For 6 films with (110) faces, we calculated mean nearest-neighbour distance, surface energy, band gap and electron affinity with PBEsol in the unnamed code. The results are in the table.

```
crystal        crystal structure    film  mean nearest-neighbour distance (Å)  surface energy (J/m²)  band gap (eV)  electron affinity (eV)
MgO(110)               rock salt  16.4 Å                                2.068                  2.330          2.191                   2.485
PaYO4(110)              I4_1/amd   5.7 Å                                2.164                  1.391          2.929                   1.710
Ba2Sn3O8(110)               C2/m  17.1 Å                                2.128                  0.805          1.982                   2.983
LiCl(110)              rock salt  14.3 Å                                2.438                  0.373          5.197                   1.490
Bi2SeO6(110)                Ccce   8.0 Å                                1.896                  0.297          2.598                   4.000
CuI(110)             zinc blende  10.5 Å                                2.524                  0.164          1.595                   3.034
```

Of all crystals here, LiCl(110) has the largest band gap (5.197 eV) and CuI(110) the smallest band gap (1.595 eV). Where the band gap is larger, the electron affinity is usually smaller. Bi2SeO6(110) is an exception. Its band gap is larger than that of Ba2Sn3O8(110) (2.598 eV against 1.982 eV), but its electron affinity is larger (4.000 eV against 2.983 eV).